The table we put together listed the mean nearest-neighbour distance, maximum atomic spin moment and formation energy of 11 crystals of two elements, all calculated with LDA in the unnamed code.

| crystal | mean nearest-neighbour distance (Å) | max. spin moment of an atom (μB) | formation energy (eV/atom) |
|---|---|---|---|
| MnO2 (Pnma) | 1.86 | 2.361 | −1.89 |
| MnO (I-4m2) | 1.95 | 3.307 | −1.38 |
| Mn3Sn (P6_3/mmc) | 2.44 | 1.365 | 0.18 |
| Mn3Ge (P6_3/mmc) | 2.45 | 1.204 | −0.04 |
| Cr2Se3 (R-3) | 2.45 | 2.314 | −0.42 |
| CoIr (R-3m) | 2.55 | 1.303 | 0.04 |
| NiPt2 (I4/mmm) | 2.56 | 0.467 | −0.06 |
| CoPt2 (I4/mmm) | 2.57 | 1.891 | −0.07 |
| VPt3 (Cu3Au type) | 2.72 | 1.264 | −0.44 |
| Sm2S3 (Pnma) | 2.75 | 5.263 | −2.07 |
| Sm2Te3 (Pnma) | 3.10 | 5.471 | −1.37 |

Looking down the maximum atomic spin moment column, Sm2Te3 came out on top with 5.471 μB, while NiPt2 was at the other end with 0.467 μB. On the whole, formation energy and maximum atomic spin moment pulled in opposite directions here. Where the formation energy was higher, the maximum atomic spin moment was mostly smaller. Mn3Sn and NiPt2 were among the cases that broke the trend. With 0.18 eV/atom, Mn3Sn had a formation energy that was higher than the −0.06 eV/atom of NiPt2, and still its maximum atomic spin moment of 1.365 μB was larger than the 0.467 μB of NiPt2. The 3 crystals that contain platinum had a mean maximum atomic spin moment of 1.207 μB, compared with 2.824 μB for the others.